# Mean nearest-neighbour distance and lattice parameter c of crystals of space group P-4m2

Table entries give the mean nearest-neighbour distance and lattice parameter c for 6 crystals of space group P-4m2. These values come from PBE+U calculations carried out in Quantum ESPRESSO 7.5. The column of mean atomic masses is derived from the formula, not from the calculations.

| crystal | mean atomic mass (u) | mean nearest-neighbour distance (Å) | c (Å) |
|---|---|---|---|
| Pb2TeSe | 155 | 3.033 | 7.0838 |
| Zn2TeSe | 84 | 2.555 | 5.9506 |
| ZrHfO4 | 56 | 2.076 | 5.2615 |
| ZrGeO4 | 38 | 1.960 | 5.5118 |
| ZrTiO4 | 34 | 2.001 | 5.2668 |
| Li4Ti2SiGeO10 | 21 | 1.794 | 4.5070 |

The lattice parameter c ranges from 4.5070 Å for Li4Ti2SiGeO10 to 7.0838 Å for Pb2TeSe. A higher mean atomic mass usually goes together with a larger lattice parameter c in this table. The tendency does not hold for ZrHfO4 and ZrGeO4: ZrHfO4 has the higher mean atomic mass, 56 u against 38 u, but a smaller lattice parameter c, 5.2615 Å against 5.5118 Å.